## Band gaps of crystals of space group P2_1: calculated values

Using the unnamed code and HSE03, we determined the band gaps of 6 crystals of space group P2_1. The table summarizes these results. Structural relaxation had been performed beforehand with PBEsol. The mean atomic mass was not a result of the calculations but followed from the chemical formula.

| crystal | mean atomic mass (u) | band gap (eV) |
|---|---|---|
| TiNbO4 | 34.1 | 0.0 |
| Co2SiGe | 54.6 | 0.0 |
| Ru2SiGe | 75.7 | 0.5 |
| YNbO4 | 41.0 | 3.8 |
| LuNbO4 | 55.3 | 3.9 |
| LaNbO4 | 49.3 | 4.6 |

The mean atomic mass and the band gap did not follow each other in any evident way.